This page gives calculated Grüneisen parameter and entropy at 298 K for 12 crystals that contain indium. The calculations were done in Quantum ESPRESSO 7.5 at the PBEsol level. The mean atomic mass is not a calculated result. It follows directly from the formula.

| crystal | structure | mean atomic mass (u) | Grüneisen parameter at 300 K | entropy at 298 K (J/(K·mol of atoms)) |
|---|---|---|---|---|
| AlInF6 | R-3 | 32.0 | 0.59 | 22.1 |
| InB3As4 | P-43m | 55.9 | 0.87 | 22.8 |
| InP | P4_2/mnm | 72.9 | 0.49 | 32.9 |
| AlIn3As4 | P-43m | 83.9 | 0.59 | 36.2 |
| YIn | CsCl type | 101.9 | 1.77 | 44.0 |
| InAlSb2 | P3m1 | 96.3 | 0.44 | 39.1 |
| LiIn2Rh | Heusler | 84.9 | 2.01 | 35.2 |
| Al3In | Cu3Au type | 48.9 | 2.45 | 37.4 |
| YInCu2 | Heusler | 82.7 | 1.97 | 39.8 |
| In2Pt | antifluorite | 141.6 | 1.92 | 42.8 |
| InAlSb2 | P-4m2 | 96.3 | 0.53 | 38.7 |
| InRh | CsCl type | 108.9 | 2.37 | 37.2 |

Of all crystals in the table, YIn has the highest entropy at 298 K (44.0 J/(K·mol of atoms)) and AlInF6 the lowest entropy at 298 K (22.1 J/(K·mol of atoms)). There is a rough trend that the entropy at 298 K is higher where the mean atomic mass is higher. InRh and YInCu2 do not follow this. The mean atomic mass of InRh is higher (108.9 u versus 82.7 u), but its entropy at 298 K of 37.2 J/(K·mol of atoms) is lower than the 39.8 J/(K·mol of atoms) of YInCu2.